Calculated elastic constant C12, maximum zone-centre phonon frequency without LO shift and Poisson's ratio of crystals of three elements

The table below gives the elastic constant C12, maximum zone-centre phonon frequency without LO shift and Poisson's ratio of 15 crystals of three elements. All values were obtained from PBEsol calculations carried out in the unnamed plane-wave code.

```
crystal	structure	C12 (GPa)	max. phonon at Γ, no LO shift (cm⁻¹)	Poisson's ratio
Cs2Ge2O3	R-3m	25.7	626.7	0.204
Ca3ZnO4	P4/mmm	68.7	603.1	0.238
NbPtRu2	P4/mmm	199.3	205.4	0.258
NbWC	P4/nmm	197.6	712.6	0.273
ThCo2Si2	I4/mmm	90.2	384.4	0.283
V2AlFe3	P4/mmm	162.8	389.1	0.288
HfCdN2	I4_1/amd	171.0	514.6	0.291
AlNi2Cu	P4/mmm	126.5	331.0	0.292
GaNi5P	P4/mmm	163.6	408.2	0.297
In2SnTe	I-42d	29.9	191.4	0.310
TaAlN	P4/nmm	129.4	634.8	0.316
ThPtSn	half-Heusler	80.3	143.3	0.332
TiNiSi2	P4/mmm	176.7	410.2	0.362
TaCu3S4	I-42m	84.1	411.1	0.402
ScAl3C3	P-6m2	150.8	715.4	0.421
```

The highest maximum zone-centre phonon frequency without LO shift in the table is that of ScAl3C3 (715.4 cm⁻¹), and the lowest is that of ThPtSn (143.3 cm⁻¹). Within this set, the maximum zone-centre phonon frequency without LO shift does not vary with the elastic constant C12 in any systematic way. With elastic constants C12 of 199.3 GPa and 197.6 GPa, NbPtRu2 and NbWC are nearly matched, but the maximum zone-centre phonon frequency without LO shift of NbPtRu2 is 205.4 cm⁻¹ and that of NbWC is 712.6 cm⁻¹.